**Computed transverse speed of sound, shear modulus, effective electron mass and bulk modulus for crystals that contain oxygen**

Below are 10 crystals that contain oxygen with their transverse speed of sound, shear modulus, effective electron mass and bulk modulus, each calculated with PBEsol using the unnamed code.

| crystal | transverse speed of sound (km/s) | shear modulus (GPa) | electron mass (mₑ) | bulk modulus (GPa) |
|---|---|---|---|---|
| BaSr3Sb2O (I4mm) | 2.26 | 26 | 0.17 | 40.44 |
| MgZn4S3O2 (Imm2) | 2.82 | 34 | 0.17 | 92.24 |
| ScInO3 (R-3) | 3.56 | 72 | 0.43 | 176.71 |
| SrTaNO2 (I4/mcm) | 3.95 | 127 | 0.45 | 191.10 |
| AsNO (I2_12_12_1) | 2.60 | 26 | 0.49 | 39.92 |
| SiGe2SnO8 (C2) | 2.26 | 19 | 0.53 | 14.11 |
| YIn2Cu3O6 (C2/m) | 2.39 | 34 | 0.62 | 129.61 |
| Rb2KTaNb2O9 (P3m1) | 2.41 | 35 | 0.65 | 125.11 |
| Zr2SnO6 (C2) | 1.56 | 7 | 0.92 | 3.93 |
| TiSiGeSnO8 (P1) | 2.08 | 13 | 1.01 | 10.58 |

The table shows a tendency for the shear modulus to be higher when the transverse speed of sound is higher. One exception involves AsNO and YIn2Cu3O6. The transverse speed of sound of AsNO (2.60 km/s) exceeds that of YIn2Cu3O6 (2.39 km/s), while its shear modulus (26 GPa) is lower than that of YIn2Cu3O6 (34 GPa). Averaged over the 3 crystals that contain tin, the transverse speed of sound is 1.97 km/s. The remaining crystals average 2.86 km/s. Whether all of these crystals can be made does not follow from such calculations. Some exist only on paper.